### Table of crystals that contain tin with their effective electron mass, mean nearest-neighbour distance and minimum direct gap

For 11 crystals that contain tin, the table gives effective electron mass, mean nearest-neighbour distance and minimum direct gap. Everything in it was computed with rev-vdW-DF2 in VASP.

| crystal | structure | electron mass (mₑ) | mean nearest-neighbour distance (Å) | minimum direct gap (eV) |
|---|---|---|---|---|
| Zn2Ge3Sn3O8 | P4mm | 0.68 | 2.097 | 1.19 |
| Sn2H2Se | C2/m | 0.29 | 2.135 | 0.99 |
| MgSn3O4 | Amm2 | 0.33 | 2.113 | 2.08 |
| Mg3Sn5O8 | P4mm | 0.60 | 2.137 | 1.25 |
| ScSnBiTe4 | R3m | 0.94 | 3.013 | 0.69 |
| Ge7SnSe6S2 | Pm | 0.24 | 2.553 | 0.85 |
| MgSnS2 | P4mm | 0.36 | 2.552 | 1.18 |
| Sn3PbO4 | Cm | 0.31 | 2.169 | 1.53 |
| Ge4SnTe4S | R3m | 0.28 | 2.830 | 0.61 |
| BaSnO2 | Pma2 | 0.41 | 2.210 | 1.75 |
| TaSn2BiO6 | Pmm2 | 0.60 | 2.071 | 1.71 |

Crystals with a larger minimum direct gap mostly have a smaller mean nearest-neighbour distance, though not in every case. BaSnO2 and Zn2Ge3Sn3O8 go against it. The minimum direct gap of BaSnO2 is larger than that of Zn2Ge3Sn3O8 (1.75 eV and 1.19 eV), but the mean nearest-neighbour distance of BaSnO2 is larger: 2.210 Å compared with 2.097 Å. MgSn3O4 also goes against the trend when compared with TaSn2BiO6. Its minimum direct gap is larger at 2.08 eV against 1.71 eV, while its mean nearest-neighbour distance is larger at 2.113 Å against 2.071 Å. These results don't settle whether all of the crystals can be made. Some are known only from calculations.